Point defects in crystals that contain nitrogen compared by defect formation energy and maximum shift of a host atom

Here we collect 9 point defects in crystals that contain nitrogen and list their defect formation energy and maximum shift of a host atom. All values were calculated with PET-OMat-S, using UPET.

| crystal | crystal structure | defect | defect formation energy (eV) | max. shift of a host atom (Å) |
|---|---|---|---|---|
| ZrHf2TiN4 | R3m | Ti-on-Hf antisite (site 2 of 2), cell of 32 atoms | 0.16 | 0.0 |
| AlGaPN | P3m1 | Al-on-Ga antisite, cell of 36 atoms | -1.21 | 0.1 |
| Sc2InN3 | I4/mmm | In-on-Sc antisite, cell of 30 atoms | 4.54 | 0.1 |
| HfTi5N6 | C2/m | H interstitial, cell of 25 atoms | 2.00 | 0.1 |
| GaInN2 | P3m1 | In vacancy (site 1 of 2), cell of 31 atoms | 5.82 | 0.2 |
| GaIn5N6 | P3m1 | In vacancy (site 2 of 5), cell of 35 atoms | 5.91 | 0.2 |
| YGa2N3 | P3m1 | N interstitial, cell of 25 atoms | 1.99 | 0.4 |
| Si5GeN8 | R-3m | N interstitial, cell of 29 atoms | 5.20 | 0.5 |
| GaAlN2 | P3m1 | Al interstitial, cell of 37 atoms | 6.53 | 1.4 |

The largest maximum shift of a host atom in the table belongs to the Al interstitial in GaAlN2, at 1.4 Å, and the smallest to the Ti-on-Hf antisite in ZrHf2TiN4, at 0.0 Å. On the whole, defect formation energy and maximum shift of a host atom move in the same direction here. Crystals with a higher defect formation energy mostly show a larger maximum shift of a host atom. A counterexample is the In-on-Sc antisite in Sc2InN3, which has a higher defect formation energy than the N interstitial in YGa2N3 (4.54 eV against 1.99 eV) and still a maximum shift of a host atom that is smaller (0.1 Å against 0.4 Å).